Computed change in volume per atom, substitution energy and distance to the site's neighbours for point defects in crystals that contain oxygen

The following table contains calculated values of the change in volume per atom, substitution energy and distance to the site's neighbours for 9 point defects in crystals that contain oxygen. The calculations were performed in UPET with PET-OMat-S.

```
crystal    crystal structure                      defect  change in volume (%)  substitution energy (eV)  mean distance to neighbours (Å)
LaYAl2O6                 R32  Cd-doped, cell of 40 atoms                  5.11                       7.2                            2.202
Al2GaInO6              P-3m1  Cd-doped, cell of 40 atoms                  4.04                       6.9                            2.146
KBa4Sb3O                Fmmm   Y-doped, cell of 36 atoms                 -1.91                       0.1                            2.052
AlInO3                   R3c  Ge-doped, cell of 40 atoms                  0.60                       4.6                            1.955
HfSiO4              I4_1/amd  Re-doped, cell of 48 atoms                 -0.43                       9.5                            2.194
GeSnO4                  Cmmm  Bi-doped, cell of 24 atoms                  6.90                       2.6                            2.199
Zr3HfO8                I-42m  Ta-doped, cell of 48 atoms                 -0.82                       1.9                            1.932
PbO2                P4_2/mnm  Al-doped, cell of 24 atoms                 -5.00                      -3.2                            1.981
Na3SbO4                P-43n  Ge-doped, cell of 32 atoms                 -1.26                       0.6                            1.788
```

As a rule, though not without exceptions, the crystals with the larger change in volume per atom are also those with the larger distance to the site's neighbours. This does not hold for Ge-doped AlInO3 and Y-doped KBa4Sb3O. The change in volume per atom is 0.60 % for Ge-doped AlInO3 and -1.91 % for Y-doped KBa4Sb3O, whereas the distance to the site's neighbours is 1.955 Å for Ge-doped AlInO3 and 2.052 Å for Y-doped KBa4Sb3O, so that the distance to the site's neighbours of Ge-doped AlInO3 is smaller. Of the crystals in the table, Cd-doped LaYAl2O6 has the largest distance to the site's neighbours, at 2.202 Å, and Ge-doped Na3SbO4 has the smallest, at 1.788 Å. The defects are treated as neutral, and the energies are referenced to the pure elements as the source and sink of atoms.